For 8 crystals that contain zirconium we computed the effective electron mass, minimum direct gap and volume per atom at the PBEsol level in VASP 6.6.1. The results are given in the following table. We list the mean atomic mass for reference. It is taken from the formula rather than computed.

| crystal | structure | electron mass (mₑ) | minimum direct gap (eV) | mean atomic mass (u) | volume per atom (Å³) |
|---|---|---|---|---|---|
| ZrGe2SnO8 | P2/m | 0.3 | 1.25 | 40.27 | 10.96 |
| Zr5SiN8 | R-3m | 0.3 | 0.80 | 42.59 | 12.56 |
| SrCaZrSnO6 | P4/mmm | 0.4 | 2.39 | 43.36 | 13.60 |
| ZrSnPb2O6 | P4/mmm | 0.3 | 2.38 | 72.03 | 13.89 |
| BaZrHfPbO6 | Pmm2 | 0.6 | 3.74 | 71.02 | 14.35 |
| Sr2ZrPbO6 | P4mm | 0.2 | 1.33 | 56.97 | 14.76 |
| ZrHf3S8 | I-42m | 0.2 | 1.11 | 73.60 | 19.85 |
| BaZr2PbS6 | P4/mmm | 0.2 | 0.59 | 71.93 | 24.40 |

Broadly speaking, the crystals whose volume per atom is larger are also the ones whose mean atomic mass is higher. For Sr2ZrPbO6 against ZrSnPb2O6 it works the other way: the larger volume per atom belongs to Sr2ZrPbO6 (14.76 Å³ against 13.89 Å³), but the mean atomic mass of Sr2ZrPbO6 is lower (56.97 u against 72.03 u). For the volume per atom, the range runs from 10.96 Å³ for ZrGe2SnO8 up to 24.40 Å³ for BaZr2PbS6. The mean volume per atom is 13.51 Å³ for the group of 5 crystals that contain oxygen, against 18.94 Å³ outside that group.